Results for crystals of space group P-6 that contain germanium: density of states near the Fermi level and lattice parameter a

The table lists the density of states near the Fermi level and lattice parameter a of 8 crystals of space group P-6 that contain germanium, calculated with PBE in VASP.

| crystal | DOS within 0.2 eV of the Fermi level (states/eV per atom) | a (Å) |
|---|---|---|
| Pd6Si2Ge | 0.2 | 6.623 |
| Ir6Si2Ge | 1.0 | 6.335 |
| Pd6SiGeSn | 0.2 | 6.826 |
| Co3W3Si2Ge | 1.1 | 6.071 |
| Co3Pd3Si2Ge | 0.9 | 6.124 |
| Ni3Ir3Si2Ge | 0.6 | 6.011 |
| Pt6SiGeSn | 0.2 | 6.783 |
| Ni6SiGeSn | 0.3 | 6.309 |

On the whole, the lattice parameter a is smaller where the density of states near the Fermi level is higher, although the tendency is not strict. One departure from this is found for Ir6Si2Ge compared with Ni3Ir3Si2Ge. The density of states near the Fermi level is higher for Ir6Si2Ge (1.0 states/eV per atom against 0.6 states/eV per atom), but the lattice parameter a is larger (6.335 Å against 6.011 Å). A mean density of states near the Fermi level of 0.2 states/eV per atom is obtained for the 3 crystals that contain tin, compared with 0.8 states/eV per atom for the rest.